### Crystals of the CdI2 type that contain silicon: lattice parameter c, formation energy, mean nearest-neighbour distance and density

This table brings together 6 crystals of the CdI2 type that contain silicon and their lattice parameter c, formation energy, mean nearest-neighbour distance and density. The numbers come from PET-OMat-S calculations run in UPET.

| crystal | c (Å) | formation energy (eV/atom) | mean nearest-neighbour distance (Å) | density (g/cm³) |
|---|---|---|---|---|
| Ta2Si | 5.55 | 0.01 | 2.5680 | 12.16 |
| Nb2Si | 5.58 | −0.06 | 2.5775 | 6.65 |
| CdSi2 | 4.98 | 0.27 | 2.5688 | 4.58 |
| BaSi2 | 5.36 | −0.34 | 2.7407 | 4.16 |
| SrSi2 | 5.18 | −0.36 | 2.6771 | 3.37 |
| CaSi2 | 4.91 | −0.36 | 2.6089 | 2.49 |

The mean nearest-neighbour distance and the formation energy mostly pull in opposite directions here: a larger mean nearest-neighbour distance usually comes with a lower formation energy. BaSi2 goes against this: its mean nearest-neighbour distance is larger than that of CaSi2 (2.7407 Å against 2.6089 Å), yet its formation energy is higher (−0.34 eV/atom against −0.36 eV/atom). The mean nearest-neighbour distance of Ta2Si, 2.5680 Å, is very close to that of CdSi2, 2.5688 Å. Their formation energy is not: 0.01 eV/atom for Ta2Si and 0.27 eV/atom for CdSi2.